The values in this table come from EAM calculations in LAMMPS and cover the density, Debye temperature and elastic constant C44 of 11 crystals of space group I4/mmm that contain nickel.

| crystal | density (g/cm³) | elastic Debye temperature (K) | C44 (GPa) |
|---|---|---|---|
| Fe2NiPt | 12.9 | 276.7 | 88.72 |
| Co2NiAg | 9.2 | 305.0 | 65.13 |
| NiCu2Pt | 13.5 | 308.4 | 90.05 |
| Co2NiPt | 13.1 | 309.7 | 91.95 |
| FeNi2Pd | 9.5 | 329.0 | 82.80 |
| TaNi3 | 12.5 | 385.1 | 108.94 |
| Ni8W | 10.7 | 386.8 | 139.69 |
| Ni3Cu4 | 8.8 | 389.4 | 94.66 |
| Fe4Co3Ni | 8.3 | 403.1 | 122.66 |
| FeCo4Ni4 | 8.8 | 417.2 | 110.12 |
| CoNi8 | 8.9 | 457.7 | 121.99 |

Where the Debye temperature is higher, the density is mostly lower. Counter to this tendency, the density of TaNi3 (12.5 g/cm³) is higher than that of Co2NiAg (9.2 g/cm³), even though the Debye temperature of TaNi3 is higher (385.1 K vs 305.0 K). The 3 crystals that contain platinum have a mean density of 13.2 g/cm³, the others a mean of 9.6 g/cm³.